Notes on films with (0001) faces: ionisation energy, minimum direct gap and electron affinity

Each row is one of 12 films with (0001) faces. The columns hold the ionisation energy, minimum direct gap and electron affinity. We calculated them in VASP 6.6.1 with PBEsol. The crystal structures were relaxed beforehand with a different method, PBE.

| crystal | crystal structure | film | ionisation energy (eV) | minimum direct gap (eV) | electron affinity (eV) |
|---|---|---|---|---|---|
| Rh2S3(0001) | R-3c | 10.6 Å | 5.26 | 0.49 | 4.91 |
| ScAl2N3(0001) | P-3m1 | 12.7 Å | 4.14 | 2.99 | 1.44 |
| Sc2O3(0001) | R-3c | 7.2 Å | 8.28 | 4.84 | 3.54 |
| K3P(0001) | P6_3/mmc | 15.2 Å | 2.11 | 0.34 | 1.87 |
| ScInO3(0001) | R-3 | 19.4 Å | 6.13 | 2.74 | 3.38 |
| SiO2(0001) | P3_121 | 9.2 Å | 8.40 | 3.62 | 4.82 |
| LaCl3(0001) | P6_3/m | 8.8 Å | 7.20 | 3.72 | 3.50 |
| Y2O3(0001) | R-3c | 5.1 Å | 3.40 | 2.52 | 1.25 |
| TlMo3Te3(0001) | P6_3/m | 9.2 Å | 4.52 | 0.18 | 4.34 |
| GeO2(0001) | – | 10 Å, O at the surface | 8.29 | 3.31 | 5.06 |
| Sn3N4(0001) | P6_3/m | 6.9 Å | 5.86 | 0.24 | 5.62 |
| LiTaO3(0001) | R-3 | 19.3 Å | 6.76 | 4.44 | 2.34 |

The largest minimum direct gap belongs to Sc2O3(0001) (4.84 eV). The smallest minimum direct gap belongs to TlMo3Te3(0001) (0.18 eV). Compare the ionisation energy with the minimum direct gap. On the whole, a higher ionisation energy comes with a larger minimum direct gap. Take GeO2(0001) and LiTaO3(0001). The ionisation energy of GeO2(0001) is higher, 8.29 eV against 6.76 eV. But its minimum direct gap is smaller, 3.31 eV against 4.44 eV. The 6 crystals that contain oxygen have a mean minimum direct gap of 3.58 eV. For the others the mean is 1.33 eV.